## Computed values: density and Fermi velocity of crystals of space group I4/mmm

Below are the density and Fermi velocity of 15 crystals of space group I4/mmm. We calculated them with r2SCAN, using the unnamed plane-wave code. One column is different: the mean atomic mass is taken from the formula, not from the calculations.

```
crystal  mean atomic mass (u)  density (g/cm³)  mean Fermi velocity (×10⁵ m/s)
Pt                     195.08            20.93                           6.788
Pt3Re                  192.86            21.43                           5.466
ScAu2                  146.30            13.27                           6.038
AuPd3                  129.06            13.78                           2.427
WAs2                   111.23             9.84                           5.154
Zr3In                   97.12             7.16                           3.328
Cu3Au                   96.90            12.34                          10.810
NbMo2                   94.94             9.64                           7.811
Pd2Si                   80.31             8.71                           7.475
Nb2V                    78.92             7.96                           3.984
Cu3Sn                   77.34             9.18                          10.340
Cu3Ge                   65.82             8.84                           8.948
LaSi2                   65.03             4.13                           7.692
V2Ga                    57.20             6.94                           2.878
YC2                     37.64             4.49                           9.644
```

Compare the mean atomic mass with the density. In most cases the crystal whose mean atomic mass is higher also has the higher density. Compare Zr3In and Cu3Sn. Zr3In has the higher mean atomic mass, 97.12 u against 77.34 u. But its density, 7.16 g/cm³, is lower than the 9.18 g/cm³ of Cu3Sn. Why is Zr3In less dense than Cu3Sn, despite heavier atoms? Each atom takes up 22.5 Å³, against 14.0 Å³. The extra room outweighs the extra mass. Density is mass per atom divided by volume per atom. Of all the crystals here, Pt3Re has the highest density: 21.43 g/cm³. At the other end sits LaSi2, with 4.13 g/cm³.